## Computed band gaps for crystals that contain tin

We calculate band gaps for 11 crystals that contain tin with RPBE, running VASP 6.6.1, and list the results below. The structures come from an earlier relaxation with LDA, a different method from the one used here. We take the mean atomic mass from the formula, not from the calculations.

```
crystal	structure	band gap (eV)	mean atomic mass (u)
WSnO5	I4mm	2.4	55
Si7Ge7SnC	R3m	0.0	52
Si7SnC8	F-43m	1.4	26
Si7GeSnC7	R3m	0.0	30
Cu3Ag3Sn2	Pmm2	0.0	94
SrCaTiSnO6	Pmm2	3.3	39
SrTiSnPbO6	Pmm2	2.9	56
Ba2TiSnO6	P4mm	2.9	54
Si7Ge3SnC5	Cm	0.0	37
Si7Ge8Sn	F-43m	0.5	56
BaSrTiSnO6	Pmm2	3.1	49
```

Averaged over the 5 crystals that contain oxygen, the band gap is 2.9 eV, against 0.3 eV for the rest. We find no clear link between the band gap and the mean atomic mass for these crystals.